**Crystals of space group I2_12_12_1 that contain carbon: density and volume per atom**

Calculations with r2SCAN in VASP 6.6.1 supplied the density and volume per atom for the 7 crystals of space group I2_12_12_1 that contain carbon listed here. The mean atomic mass in the table is not a result of the calculations. It follows directly from the chemical formula.

```json
[
  {"crystal": "SiC", "mean atomic mass (u)": 20, "density (g/cm³)": 3.031, "volume per atom (Å³)": 11.0},
  {"crystal": "MgZnC2N4", "mean atomic mass (u)": 21, "density (g/cm³)": 2.627, "volume per atom (Å³)": 13.4},
  {"crystal": "BeGeTeC", "mean atomic mass (u)": 55, "density (g/cm³)": 5.449, "volume per atom (Å³)": 16.9},
  {"crystal": "TiBeTeC", "mean atomic mass (u)": 49, "density (g/cm³)": 4.510, "volume per atom (Å³)": 18.1},
  {"crystal": "BeSnTeC", "mean atomic mass (u)": 67, "density (g/cm³)": 5.712, "volume per atom (Å³)": 19.4},
  {"crystal": "MgSnSeC", "mean atomic mass (u)": 58, "density (g/cm³)": 4.664, "volume per atom (Å³)": 20.8},
  {"crystal": "BePbTeC", "mean atomic mass (u)": 89, "density (g/cm³)": 6.112, "volume per atom (Å³)": 24.2}
]
```

The volume per atom ranges from 11.0 Å³ for SiC to 24.2 Å³ for BePbTeC. A higher mean atomic mass usually goes along with a larger volume per atom, although the pattern is not strict.

One departure from the rule concerns BeGeTeC and TiBeTeC. Although BeGeTeC has the higher mean atomic mass (55 u, compared with 49 u), its volume per atom of 16.9 Å³ is smaller than the 18.1 Å³ of TiBeTeC. The sequence BeGeTeC 16.9 Å³, BeSnTeC 19.4 Å³, BePbTeC 24.2 Å³ exchanges one element for the next one down its group, and the volume per atom increases steadily along the way.